### Maximum shift of a host atom, outward shift of the neighbours and defect formation energy of point defects in crystals that contain titanium

The maximum shift of a host atom, outward shift of the neighbours and defect formation energy of 7 point defects in crystals that contain titanium were calculated with PBEsol in VASP and are tabulated below.

| crystal | crystal structure | defect | max. shift of a host atom (Å) | mean outward shift of neighbours (Å) | defect formation energy (eV) |
|---|---|---|---|---|---|
| TiMoN2 | Pmm2 | Ti vacancy, cell of 31 atoms | 0.149 | 0.10 | 5.3 |
| Ti4Co7Ge6 | Im-3m | Ti vacancy, cell of 33 atoms | 0.131 | -0.04 | 2.9 |
| ZrHf2TiO8 | Cmmm | Ti-on-Hf antisite, cell of 24 atoms | 0.111 | -0.08 | 1.6 |
| Hf3TiC4 | Pmmm | Hf vacancy (site 2 of 2), cell of 31 atoms | 0.088 | 0.06 | 9.5 |
| Ti3NbAl2C2 | P3m1 | Nb-on-Ti antisite (site 3 of 3), cell of 32 atoms | 0.027 | 0.02 | 0.1 |
| TiRu | CsCl type | Ti-on-Ru antisite, cell of 32 atoms | 0.027 | 0.03 | 3.3 |
| TiW | CsCl type | W-on-Ti antisite, cell of 32 atoms | 0.023 | -0.02 | -0.7 |

The defect formation energy broadly follows the outward shift of the neighbours: crystals whose outward shift of the neighbours is larger mostly have a higher defect formation energy. The tendency does not hold for the Nb-on-Ti antisite in Ti3NbAl2C2 and the Ti vacancy in Ti4Co7Ge6: the outward shift of the neighbours of the Nb-on-Ti antisite in Ti3NbAl2C2 is larger (0.02 Å against -0.04 Å), while its defect formation energy is lower (0.1 eV against 2.9 eV).